Computed minimum direct gap and electron affinity for films with (001) faces

Below are PBE values of minimum direct gap and electron affinity for 6 films with (001) faces, all calculated with PySCF 2.15.1. Before the property calculations, each structure was relaxed with PBEsol.

```
crystal     crystal structure             film  minimum direct gap (eV)  electron affinity (eV)
CsI(001)            rock salt            3.8 Å                     3.90                   1.339
CaS(001)            rock salt            5.6 Å                     2.75                   2.199
Ge(001)               diamond  5.7 Å, H-capped                     1.90                   3.280
PbS(001)            rock salt            8.9 Å                     0.95                   3.381
RuSe2(001)               Pa-3            5.9 Å                     0.48                   4.295
SnS2(001)               Fd-3m           10.3 Å                     0.87                   5.027
```

Crystals with a larger minimum direct gap tend to have a smaller electron affinity. The trend does not hold for SnS2(001) and RuSe2(001), among others: SnS2(001) has the larger minimum direct gap of the two (0.87 eV against 0.48 eV) but a larger electron affinity (5.027 eV against 4.295 eV). RuSe2(001) sits at the bottom of the minimum direct gap range with 0.48 eV, and CsI(001) at the top with 3.90 eV.